Work function, surface energy and density of states near the Fermi level of films that contain germanium, as calculated

Each row is one of 12 films that contain germanium, and the columns give the work function, surface energy and density of states near the Fermi level. The numbers are calculated, using PBE as implemented in VASP 6.6.1.

| crystal | crystal structure | film | work function (eV) | surface energy (J/m²) | DOS within 0.2 eV of the Fermi level (states/eV per atom) |
|---|---|---|---|---|---|
| Fe3Ge(111) | Cu3Au type | 4.2 Å | 4.655 | 1.548 | 1.09 |
| ZrHfGe2(100) | Pmmn | 6.0 Å | 4.043 | 1.604 | 0.76 |
| Re2SiGe(100) | P2_1 | 4.9 Å | 4.745 | 1.538 | 0.75 |
| ScAuGe(100) | P4/nmm | 4.8 Å | 3.887 | 0.648 | 0.65 |
| WGe2(001) | I4/mmm | 16.6 Å | 4.508 | 1.485 | 0.65 |
| NiPtGe2(100) | Pmn2_1 | 7.3 Å | 4.638 | 1.206 | 0.52 |
| Ti2Si3Ge(100) | C2 | 8.5 Å | 4.209 | 1.665 | 0.49 |
| Ni2SiGe(010) | Pmc2_1 | 17.2 Å | 4.359 | 1.867 | 0.44 |
| Pd2SiGe(100) | Pmn2_1 | 8.7 Å | 4.565 | 1.161 | 0.41 |
| Si2Ge3Pb(100) | I-4m2 | 6.2 Å | 4.345 | 0.658 | 0.26 |
| Si2GeC(11-20) | R3m | 7.1 Å | 4.668 | 1.090 | 0.20 |
| NaAlGe(100) | P4/nmm | 10.5 Å | 3.502 | 0.552 | 0.18 |

The work function and the surface energy seem unrelated for these crystals, at least in any way the table makes clear. Of all the crystals here, Re2SiGe(100) has the largest work function, at 4.745 eV, and NaAlGe(100) has the smallest, at 3.502 eV. For Ni2SiGe(010) and Si2Ge3Pb(100) the work function is almost equal, 4.359 eV versus 4.345 eV. The surface energy is not: 1.867 J/m² versus 0.658 J/m².